# Change in volume per atom and distance to the site's neighbours of mercury-doped crystals

The change in volume per atom and distance to the site's neighbours tabulated here were calculated for 8 mercury-doped crystals. The calculations used PBE and were run in the unnamed code.

```
crystal	crystal structure	defect	change in volume (%)	mean distance to neighbours (Å)
In	hcp	Hg-doped, cell of 36 atoms	-0.244	3.376
Al3Cu2	P-3m1	Hg-doped, +1.6% biaxial strain in the (0001) plane, cell of 45 atoms	0.360	2.835
AlGa3In2As6	P3m1	Hg-doped, cell of 48 atoms	0.837	2.651
Ti2AlGa	Pmmm	Hg-doped, cell of 32 atoms	0.911	2.889
Ga4B2SbP5	P3m1	Hg-doped, cell of 48 atoms	1.035	2.453
Cu6PtAs	Fm-3m	Hg-doped, cell of 32 atoms	1.509	2.707
GaCoCuAs	Pmn2_1	Hg-doped, cell of 32 atoms	1.585	2.774
Ga2MoO6	P4_2/mnm	Hg-doped, cell of 36 atoms	3.218	2.234
```

At 3.218 %, the change in volume per atom of Hg-doped Ga2MoO6 exceeds that of every other entry, and at -0.244 %, the change in volume per atom of Hg-doped In is below all the rest. Taken as a whole, the table suggests that a smaller change in volume per atom usually accompanies a larger distance to the site's neighbours. Hg-doped GaCoCuAs and Hg-doped AlGa3In2As6 illustrate an exception: the distance to the site's neighbours of Hg-doped GaCoCuAs (2.774 Å) is larger than that of Hg-doped AlGa3In2As6 (2.651 Å), but the change in volume per atom of Hg-doped GaCoCuAs (1.585 %) is larger than that of Hg-doped AlGa3In2As6 (0.837 %). If the table is divided according to whether the crystals contain gallium, the 5 that do have a mean change in volume per atom of 1.517 % and the rest 0.542 %.